### Crystals that contain selenium: formation energy, volume per atom, density and band gap

This table gives calculated formation energy, volume per atom, density and band gap for 8 crystals that contain selenium. All values come from r2SCAN calculations that we run in the unnamed code.

```
crystal      structure  formation energy (eV/atom)  volume per atom (Å³)  density (g/cm³)  band gap (eV)
CsSeO4        I4_1/amd                     -0.8799                  20.1              3.8           0.00
NbVSe4          P2_1/c                     -0.8073                  21.3              6.0           0.00
HfTiSe4           P2_1                     -1.2382                  22.2              6.8           0.32
Sc2Se3            C2/m                     -1.9248                  24.3              4.5           1.09
Si4Se7S             C2                     -0.5374                  26.0              3.7           2.87
AlSe              Pnnm                     -0.7677                  26.7              3.3           1.90
ZnCd2HgSe4          Cm                     -0.6372                  27.4              6.1           0.66
Hg2Pb2Te3Se       Fmm2                     -0.2201                  39.6              6.7           0.23
```

The largest volume per atom we find is that of Hg2Pb2Te3Se, 39.6 Å³, and the smallest volume per atom is that of CsSeO4, 20.1 Å³. Crystals with a larger volume per atom tend to have a higher formation energy as well. Sc2Se3 does not follow this trend. Its volume per atom is larger than that of CsSeO4 (24.3 Å³ against 20.1 Å³), but its formation energy is lower (-1.9248 eV/atom against -0.8799 eV/atom).